**Calculated lattice parameter a and band gap of crystals of space group F-43m that contain germanium**

Below are the lattice parameter a and band gap of 6 crystals of space group F-43m that contain germanium. The values come from LAK calculations done in VASP, not from measurement.

| crystal | a (Å) | band gap (eV) |
|---|---|---|
| Li2CuGe | 5.964 | 0.000 |
| Li2ZnGe | 6.141 | 0.301 |
| Li2AuGe | 6.241 | 0.000 |
| GeCO4 | 7.148 | 4.013 |
| TiGeO4 | 8.241 | 4.827 |
| GeSnO4 | 8.419 | 2.935 |

The mean band gap is 3.925 eV among the 3 crystals that contain oxygen and 0.100 eV among all others. As a rule, the band gap tends to be larger where the lattice parameter a is larger. Against the tendency, the band gap of Li2AuGe is smaller than that of Li2ZnGe (0.000 eV against 0.301 eV), even though Li2AuGe has the larger lattice parameter a (6.241 Å against 6.141 Å).